Crystals of space group Pmmn: shear modulus, transverse speed of sound and density

Here are 8 crystals of space group Pmmn together with their shear modulus, transverse speed of sound and density. These values are calculated, not measured: the method is r2SCAN, and the program is the unnamed code. The mean atomic mass is not a result of the calculations. It follows directly from the chemical formula.

| crystal | mean atomic mass (u) | shear modulus (GPa) | transverse speed of sound (km/s) | density (g/cm³) |
|---|---|---|---|---|
| InBi | 161.90 | 15.1 | 1.296 | 9.0 |
| CuIr | 127.88 | 90.7 | 2.373 | 16.1 |
| VPdPt | 117.48 | 99.7 | 2.699 | 13.7 |
| Ta2O5 | 63.13 | 64.0 | 2.903 | 7.6 |
| MgCo2O4 | 29.45 | 55.7 | 3.284 | 5.2 |
| VNi4Mo | 63.61 | 101.3 | 3.329 | 9.1 |
| NiSi | 43.39 | 78.9 | 3.520 | 6.4 |
| ScZrN2 | 41.05 | 178.3 | 5.532 | 5.8 |

In most rows, the transverse speed of sound is lower when the mean atomic mass is higher. This is a tendency rather than a strict rule. Compare NiSi and MgCo2O4. NiSi has the higher mean atomic mass, 43.39 u against 29.45 u. But its transverse speed of sound, 3.520 km/s, is higher than the 3.284 km/s of MgCo2O4.